Young's modulus, Poisson's ratio and transverse speed of sound of crystals that contain oxygen

For 11 crystals that contain oxygen, the Young's modulus, Poisson's ratio and transverse speed of sound given here were calculated with rigid-ion Morse, using LAMMPS 22 Jul 2025. Unlike the other columns, the mean atomic mass is obtained from the formula alone and not from the calculations.

\begin{tabular}{lrrrrr}
\hline
crystal & structure & mean atomic mass (u) & Young's modulus (GPa) & Poisson's ratio & transverse speed of sound (km/s) \\
\hline
Ti3GeO8 & C2/m & 28.7 & 348.8 & 0.257 & 5.448 \\
Mg3SiO5 & P4/nmm & 20.1 & 183.3 & 0.291 & 4.771 \\
Ti2Sn3O10 & P4\_2/mnm & 40.8 & 310.1 & 0.264 & 4.533 \\
Mg4Zn3O7 & Imm2 & 29.0 & 264.6 & 0.251 & 4.529 \\
BaSrZrTiO6 & Pmmm & 46.0 & 241.3 & 0.266 & 4.102 \\
Ba2ZrSnO6 & Fm-3m & 58.1 & 242.0 & 0.256 & 3.792 \\
Ba4ZrTiSn2O12 & I4/mmm & 55.9 & 231.6 & 0.261 & 3.707 \\
Ba2CaSn3O9 & P4/mmm & 54.3 & 226.3 & 0.257 & 3.694 \\
BaSiO3 & cubic perovskite & 42.7 & 204.3 & 0.329 & 3.508 \\
Mg3CoO4 & Pm & 24.5 & 82.7 & 0.382 & 2.977 \\
Mg3Zn4O7 & R3m & 31.9 & 95.0 & 0.385 & 2.769 \\
\hline
\end{tabular}

The Poisson's ratio and the Young's modulus tend to move in opposite directions: where the Poisson's ratio is higher, the Young's modulus is mostly lower. An exception is Ti2Sn3O10 compared with Ba2CaSn3O9: its Poisson's ratio is higher, 0.264 against 0.257, yet its Young's modulus, 310.1 GPa, is higher than the 226.3 GPa of Ba2CaSn3O9. Another case of this kind concerns Ti3GeO8 and Mg4Zn3O7. The Poisson's ratio of Ti3GeO8 is higher, at 0.257 as opposed to 0.251, while its Young's modulus is higher, with 348.8 GPa for Ti3GeO8 and 264.6 GPa for Mg4Zn3O7. Among the crystals listed, Ti3GeO8 has the highest Young's modulus, at 348.8 GPa, and Mg3CoO4 the lowest, at 82.7 GPa. A similar Poisson's ratio does not imply a similar Young's modulus: Ti3GeO8 and Ba4ZrTiSn2O12, at 0.257 and 0.261, have Young's modulus values of 348.8 GPa and 231.6 GPa. Averaged over the 4 crystals that contain magnesium, the Young's modulus is 156.4 GPa. For the others it is 257.8 GPa.